**Table of density and mean nearest-neighbour distance for crystals of space group Cmmm**

For this exercise we computed the density and mean nearest-neighbour distance of 15 crystals of space group Cmmm with MACE-MPA-0, using MACE 0.3.16, and collected the results in the following table. The mean atomic mass is included for comparison. It follows from the formula rather than from any calculation.

| crystal | density (g/cm³) | mean nearest-neighbour distance (Å) | mean atomic mass (u) |
|---|---|---|---|
| LaBi2 | 9.4 | 3.37 | 185.62 |
| LaNiPd4 | 9.5 | 2.69 | 103.88 |
| NbV | 7.5 | 2.69 | 71.92 |
| TaAlCo | 10.4 | 2.66 | 88.95 |
| CoCu2Ag | 9.1 | 2.65 | 73.47 |
| NaLiTa2Se6 | 6.0 | 2.64 | 86.57 |
| Mn3Cd2Re3Ge4 | 9.7 | 2.59 | 103.23 |
| Mn3Co2IrGe6 | 8.4 | 2.47 | 75.89 |
| CeNi4Si | 8.1 | 2.46 | 67.16 |
| CoNi4Si5 | 6.6 | 2.41 | 43.41 |
| NbSeO | 6.2 | 2.23 | 62.63 |
| HfMoO4 | 7.4 | 2.08 | 56.41 |
| Hf2SiSnO8 | 7.7 | 1.93 | 52.65 |
| VGeO4 | 5.1 | 1.93 | 31.26 |
| Hf2SiGeO8 | 7.6 | 1.88 | 48.81 |

There is a general tendency in the table for the density to increase as the mean atomic mass increases. You can see an exception in NaLiTa2Se6 and Hf2SiSnO8: NaLiTa2Se6 has the higher mean atomic mass of the two, 86.57 u compared with 52.65 u, and still its density (6.0 g/cm³) is lower than that of Hf2SiSnO8 (7.7 g/cm³).

The lower density of NaLiTa2Se6 comes from how much room its atoms occupy, not from their mass: they are in fact heavier than those of Hf2SiSnO8, but the volume per atom of 24.0 Å³ exceeds the 11.4 Å³ of Hf2SiSnO8 by enough to reverse the order. Grouping the crystals gives the following means for the density: 6.8 g/cm³ for the 5 that contain oxygen, and 8.5 g/cm³ for the remainder. The density is highest for TaAlCo, at 10.4 g/cm³, and lowest for VGeO4, at 5.1 g/cm³.